# Point defects in crystals that contain copper: outward shift of the neighbours, maximum shift of a host atom and density of states near the Fermi level

Listed below are the outward shift of the neighbours, maximum shift of a host atom and density of states near the Fermi level of 13 point defects in crystals that contain copper. The numbers come from calculations with PBE as the method and VASP as the code.

```
crystal        crystal structure                                                                defect  mean outward shift of neighbours (Å)  max. shift of a host atom (Å)  DOS within 0.4 eV of the Fermi level (states/eV per atom)
ZnBe4Cu                    F-43m                                          Cu vacancy, cell of 47 atoms                                 −0.01                          0.079                                                        0.2
Ba2CuTeO2                 P4/mmm                                          Te vacancy, cell of 23 atoms                                  0.00                          0.104                                                        0.2
Al5CuWMo                  P4/mmm                                   Cu-on-Mo antisite, cell of 32 atoms                                 −0.02                          0.093                                                        0.3
Al5CuMo2                  P4/mmm                   Al-on-Mo antisite (next to 12 Al), cell of 32 atoms                                  0.04                          0.156                                                        0.3
Ba2Ca2Cu3HgO8             P4/mmm                                          Ca vacancy, cell of 31 atoms                                  0.12                          0.232                                                        0.3
Al3InCu2                    Fmm2                     In-on-Al antisite (7-fold site), cell of 36 atoms                                  0.09                          0.190                                                        0.3
La2CuAgSb4                 P-4m2                                          Cu vacancy, cell of 31 atoms                                 −0.01                          0.040                                                        0.3
Al2Cu                     I4/mcm                                   Cu-on-Al antisite, cell of 24 atoms                                 −0.02                          0.117                                                        0.4
CuAuSn2                       R3                            Cu vacancy (site 1 of 3), cell of 23 atoms                                 −0.06                          0.072                                                        0.4
Li2CuS2                    P-4m2  S vacancy, −1.5% biaxial strain in the (001) plane, cell of 29 atoms                                  0.36                          0.555                                                        0.4
Hf10CuSn7                  P-31m                    Sn-on-Hf antisite (14-fold site), cell of 36 atoms                                  0.02                          0.124                                                        0.5
CuPt                        R-3m                                   Pt-on-Cu antisite, cell of 32 atoms                                  0.03                          0.050                                                        0.6
AlNiCu                      P3m1                                          Cu vacancy, cell of 26 atoms                                 −0.01                          0.019                                                        0.6
```

The maximum shift of a host atom and the outward shift of the neighbours move mostly in the same direction: a larger maximum shift of a host atom usually goes with a larger outward shift of the neighbours. The tendency does not hold for the Cu-on-Al antisite in Al2Cu compared with the Pt-on-Cu antisite in CuPt. With 0.117 Å its maximum shift of a host atom is larger than the 0.050 Å of the Pt-on-Cu antisite in CuPt, while its outward shift of the neighbours of −0.02 Å is smaller than 0.03 Å. The maximum shift of a host atom spans from 0.019 Å for the Cu vacancy in AlNiCu to 0.555 Å for the S vacancy in Li2CuS2.